Density and volume per atom across crystals that contain lead

Here are density and volume per atom for 7 crystals that contain lead. None of these are measured. They were calculated with PBE in the unnamed plane-wave code. Mean atomic mass comes from the formula alone. No calculation is needed.

\begin{tabular}{lrrrr}
\hline
crystal & structure & density (g/cm³) & volume per atom (Å³) & mean atomic mass (u) \\
\hline
PbS2 & rutile & 5.44 & 27.6 & 90 \\
ZrPb2O3 & P4/mmm & 6.87 & 22.3 & 92 \\
PbH6 & Im-3m & 7.21 & 7.0 & 30 \\
PbSe & Cmcm & 7.87 & 30.2 & 143 \\
Pb4H & P6/mmm & 8.52 & 32.3 & 166 \\
ZnPb2 & P6/mmm & 9.31 & 28.5 & 160 \\
Tl2Pb & P6/mmm & 10.70 & 31.9 & 205 \\
\hline
\end{tabular}

Mean atomic mass and volume per atom tend to go together. Where the mean atomic mass is higher, the volume per atom is usually larger too. ZrPb2O3 and PbS2 are one exception. The mean atomic mass of ZrPb2O3 is higher (92 u against 90 u). But its volume per atom is smaller (22.3 Å³ against 27.6 Å³). The largest volume per atom in the table belongs to Pb4H. The smallest belongs to PbH6.